Table of gap between filled and empty levels and maximum atomic spin moment across point defects in crystals that contain yttrium

This memo covers 10 point defects in crystals that contain yttrium. Their gap between filled and empty levels and maximum atomic spin moment come from PBEsol calculations run in Quantum ESPRESSO and are given in the table that follows.

```
crystal   crystal structure                                            defect  gap between filled and empty levels (eV)  max. spin moment of an atom (μB)
LaYTa2O8                 C2        Ta vacancy (site 1 of 2), cell of 23 atoms                                      0.00                               1.0
LaYNb2O8                 C2                                           12.5% P                                      0.05                               0.3
Y2Si2O7                C2/m                        In-doped, cell of 33 atoms                                      0.05                               0.3
YVO4               I4_1/amd                       Y vacancy, cell of 35 atoms                                      0.00                               0.3
Y2TaNbO8                 C2           far pair of N dopants, cell of 24 atoms                                      0.21                               0.5
YAl3O6                   R3                       Y vacancy, cell of 39 atoms                                      0.00                               0.4
LaYAl2O6                R32                        Pb-doped, cell of 40 atoms                                      0.19                               0.1
LaYO3                 P-3m1                                           5.56% N                                      0.30                               0.5
YScO3                  C2/m                       Y vacancy, cell of 29 atoms                                      0.02                               0.6
NaLiY2O4               P2_1  Na-on-Y antisite (site 2 of 2), cell of 32 atoms                                      0.00                               0.2
```

Comparing the gap between filled and empty levels column with the maximum atomic spin moment column, we find no clear pattern between the two.